For 7 films with (110) faces that contain arsenic we calculated the ionisation energy and band gap with PBEsol in GPAW 26.7.0, and the results are in the table below.

| crystal | crystal structure | film | ionisation energy (eV) | band gap (eV) |
|---|---|---|---|---|
| YAsO4(110) | I4_1/amd | 5.0 Å | 7.62 | 3.57 |
| MgGeAs2(110) | I-42d | 8.4 Å | 5.20 | 0.82 |
| LiAsSe2(110) | C2/m | 5.4 Å | 5.16 | 0.40 |
| In2AsP(110) | I-42d | 6.3 Å | 5.05 | 0.42 |
| In5As3P2(110) | – | 11 Å, P at the surface | 5.03 | 0.65 |
| InAs(110) | – | 13 Å, As at the surface | 4.86 | 0.55 |
| AlGaInAs3(110) | C222_1 | 11.0 Å | 4.60 | 0.36 |

The band gap ranges from 0.36 eV for AlGaInAs3(110) up to 3.57 eV for YAsO4(110). On the whole, the ionisation energy and the band gap go up together: a higher ionisation energy tends to come with a larger band gap.

LiAsSe2(110) and In5As3P2(110) go the other way. Although the ionisation energy of LiAsSe2(110) (5.16 eV) is higher than that of In5As3P2(110) (5.03 eV), the band gap of LiAsSe2(110) (0.40 eV) is smaller than that of In5As3P2(110) (0.65 eV). The 4 crystals that contain indium have a mean band gap of 0.49 eV, the others one of 1.60 eV.